**A table of density and volume per atom for crystals that contain silicon**

Collected here are the density and volume per atom of 13 crystals that contain silicon, as obtained from PBE calculations in VASP. Derived from the formula alone, the mean atomic mass is not a calculated result.

\begin{tabular}{lrrrr}
\hline
crystal & structure & mean atomic mass (u) & density (g/cm³) & volume per atom (Å³) \\
\hline
Mg2Si & antifluorite & 26 & 1.98 & 21.4 \\
SiF & P-3m1 & 24 & 2.03 & 19.2 \\
Si3S2 & Pm-3m & 30 & 2.32 & 21.2 \\
Si7Ge & P-43m & 34 & 2.69 & 20.8 \\
SiP7 & P4mm & 31 & 2.73 & 18.7 \\
Si3C & Pmn2\_1 & 24 & 2.75 & 14.5 \\
Si5P3 & Pm-3m & 29 & 3.10 & 15.6 \\
Si6Ge & I4/mmm & 34 & 3.27 & 17.5 \\
Nb2SiO3 & P-6m2 & 44 & 3.50 & 20.7 \\
Si3Se2 & R32 & 48 & 3.93 & 20.5 \\
KSiSe3 & P4/mbm & 61 & 4.06 & 24.9 \\
Y3Si2F & P4mm & 57 & 4.23 & 22.4 \\
Ni2PtSi3 & Pmmn & 66 & 8.56 & 12.8 \\
\hline
\end{tabular}

With 24.9 Å³, KSiSe3 shows the largest volume per atom of the set, whereas Ni2PtSi3, at 12.8 Å³, shows the smallest volume per atom. No clear relation between volume per atom and mean atomic mass appears in this table.